**Maximum gap near the Fermi level and maximum atomic spin moment of point defects in crystals that contain silicon**

What the table holds is the maximum gap near the Fermi level and maximum atomic spin moment of 8 point defects in crystals that contain silicon, and every value comes from an r2SCAN calculation run in VASP 6.6.1. Before any of these calculations, the crystal structures had been relaxed with PBE, which is another method.

```json
[
  {"crystal": "ZrHfSi2O8", "crystal structure": "I-4m2", "defect": "Al-doped, cell of 36 atoms", "max. gap near the Fermi level (eV)": 5.00, "max. spin moment of an atom (μB)": 0.10},
  {"crystal": "Si3Ge3N8", "crystal structure": "P31c", "defect": "N vacancy (next to 3 Si), cell of 27 atoms", "max. gap near the Fermi level (eV)": 2.38, "max. spin moment of an atom (μB)": 0.11},
  {"crystal": "TiSiO4", "crystal structure": "I-4", "defect": "Ag-doped, cell of 24 atoms", "max. gap near the Fermi level (eV)": 2.66, "max. spin moment of an atom (μB)": 0.17},
  {"crystal": "Si5GeN8", "crystal structure": "I-4", "defect": "N vacancy (next to 1 Ge and 2 Si), cell of 27 atoms", "max. gap near the Fermi level (eV)": 1.23, "max. spin moment of an atom (μB)": 0.18},
  {"crystal": "TiSi5C6", "crystal structure": "P3m1", "defect": "5.56% B", "max. gap near the Fermi level (eV)": 0.48, "max. spin moment of an atom (μB)": 0.25},
  {"crystal": "MgSiO3", "crystal structure": "R32", "defect": "Mg-on-Si antisite, cell of 40 atoms", "max. gap near the Fermi level (eV)": 5.78, "max. spin moment of an atom (μB)": 0.30},
  {"crystal": "Si3N4", "crystal structure": "P6_3/m", "defect": "12.5% C", "max. gap near the Fermi level (eV)": 2.69, "max. spin moment of an atom (μB)": 0.38},
  {"crystal": "Zr2HfSiO8", "crystal structure": "Cmm2", "defect": "Zr vacancy (site 2 of 2), cell of 23 atoms", "max. gap near the Fermi level (eV)": 2.15, "max. spin moment of an atom (μB)": 0.70}
]
```

There is no obvious connection in this table between the maximum gap near the Fermi level of a crystal and its maximum atomic spin moment.